A computational survey of density, effective electron mass and formation energy in crystals that contain phosphorus

The following table summarizes calculated density, effective electron mass and formation energy for 12 crystals that contain phosphorus. The calculations employed LAK as implemented in VASP. The mean atomic mass is fixed by the chemical formula and therefore does not depend on the calculations.

```
crystal               density (g/cm³)  electron mass (mₑ)  mean atomic mass (u)  formation energy (eV/atom)
TaRuP (half-Heusler)             10.3                0.31                104.33                      -0.594
In4SbP3 (P-43m)                   4.8                0.06                 84.25                      -0.382
Ga4Sb2AsP (P-42m)                 5.0                0.04                 78.54                      -0.347
In5AsP4 (R3m)                     4.7                0.08                 77.29                      -0.465
Ga4SbAs2P (P-42m)                 4.9                0.06                 72.68                      -0.413
BiPS4 (Cmcm)                      3.7                0.69                 61.37                      -0.346
Al3SbAsP (P3m1)                   3.4                0.37                 51.43                      -0.452
BiPO4 (Cmcm)                      6.2                0.57                 50.66                      -2.194
RbSn4P3O12 (F-43c)                3.9                1.13                 42.26                      -2.191
K5PS4Cl2 (Amm2)                   2.0                0.55                 35.47                      -1.542
NbPO5 (P4/nmm)                    3.9                1.78                 29.12                      -2.821
Al6P5N (P31m)                     2.5                0.40                 27.56                      -0.798
```

The density ranges from 2.0 g/cm³ for K5PS4Cl2 to 10.3 g/cm³ for TaRuP. The mean atomic mass generally follows the density, being higher in crystals whose density is higher.

One departure from the trend concerns BiPO4 and In5AsP4: the density of BiPO4 is higher (6.2 g/cm³ versus 4.7 g/cm³), yet its mean atomic mass (50.66 u) is lower than that of In5AsP4 (77.29 u). Although the atoms of In5AsP4 are heavier, it is the less dense of the two because they occupy more space, with a volume per atom of 27.34 Å³ compared with 13.58 Å³ for BiPO4.